Net spin moments per atom: values for crystals of three elements

The following entries cover 14 crystals of three elements. Their net spin moments per atom are calculated values, obtained with r2SCAN in VASP. The geometries were taken from an earlier relaxation with PBEsol. The mean atomic mass is not a calculated result but follows directly from the formula.

```
crystal   structure  mean atomic mass (u)  net moment per atom (μB)
FeCoP          Pnma                 48.58                      0.71
Gd2PSe         R-3m                106.11                      0.00
GdYSi4        I-4m2                 59.75                      1.16
CaMnSi       P4/nmm                 41.03                      0.77
CeHgSn       P6_3mc                153.14                      0.46
Hf2CrN3        Immm                 75.17                      0.42
MgMn4S6         R-3                 39.67                      0.05
Fe7NiB4        Cmm2                 41.07                      1.35
Fe2CoNi        Cmcm                 57.33                      2.09
FeNiB2         Amm2                 34.04                      0.35
Cr2CuO3        C2/m                 35.92                      0.16
VRh2Sn       I4/mmm                 93.87                      0.41
FeRu5Sn6       C2/m                106.12                      0.46
Fe2CoPt        Cmcm                 91.43                      2.03
```

Across the table, the net spin moment per atom does not follow the mean atomic mass in any evident way. Of the crystals listed, Fe2CoNi has the largest net spin moment per atom, at 2.09 μB, and Gd2PSe the smallest, at 0.00 μB. Averaged over the 3 crystals that contain cobalt, the net spin moment per atom is 1.61 μB. The remaining crystals average 0.51 μB.